The table lists the mean nearest-neighbour distances of 10 crystals that contain hafnium, calculated with mBEEF in VASP. Mean atomic masses are given for reference and follow from the formulae.

| crystal | structure | mean atomic mass (u) | mean nearest-neighbour distance (Å) |
|---|---|---|---|
| Hf5Si3 | P6_3/mcm | 122.1 | 2.6874 |
| Hf2C | CdI2 type | 123.0 | 2.2496 |
| ZrHfRuN3 | P3m1 | 68.8 | 2.1910 |
| HfGeO4 | I4_1/amd | 52.5 | 1.7991 |
| Hf5NbB4 | P4/m | 102.9 | 2.2531 |
| HfNbWC3 | P3m1 | 81.9 | 2.2111 |
| Hf2SiGeO8 | I-4m2 | 48.8 | 1.7486 |
| Hf2C | R-3m | 123.0 | 2.2433 |
| ZrHf2VN4 | P3m1 | 69.4 | 2.1958 |
| HfWO4 | P-42_1m | 71.1 | 1.9802 |

The mean nearest-neighbour distance of Hf5Si3 is the largest in the table, at 2.6874 Å, and that of Hf2SiGeO8 the smallest, at 1.7486 Å. As a tendency, a higher mean atomic mass goes with a larger mean nearest-neighbour distance. Compare Hf2C (R-3m) with Hf5NbB4: the mean atomic mass is 123.0 u against 102.9 u, so higher for Hf2C (R-3m), while the mean nearest-neighbour distance of Hf2C (R-3m) is smaller, 2.2433 Å against 2.2531 Å.